## Films that contain lithium: band gap and electron affinity

This table collects calculated band gap and electron affinity for 6 films that contain lithium. The calculations were carried out in GPAW 26.7.0 with r2SCAN+D3(BJ). The geometries come from an earlier relaxation with PBE.

| crystal | crystal structure | film | band gap (eV) | electron affinity (eV) |
|---|---|---|---|---|
| Li2CO3(001) | C2/c | 11.5 Å | 5.8 | 0.654 |
| LiI(110) | rock salt | 4.3 Å | 4.6 | 1.789 |
| NaLiC2(100) | Imm2 | 8.1 Å | 4.0 | 0.847 |
| LiGaSe2(11-20) | R3m | 4.1 Å | 3.0 | 3.542 |
| Li2InCuP2(001) | – | 7 Å, Li at the surface | 1.0 | 2.554 |
| LiBeAs(100) | P4/nmm | 5.6 Å | 0.8 | 3.646 |

The data suggest that the band gap tends to decrease as the electron affinity increases, even if not every crystal follows this. LiI(110) goes against this. Its electron affinity is larger than that of NaLiC2(100) (1.789 eV against 0.847 eV), yet its band gap is larger (4.6 eV against 4.0 eV). The electron affinity is largest for LiBeAs(100), at 3.646 eV, and smallest for Li2CO3(001), at 0.654 eV.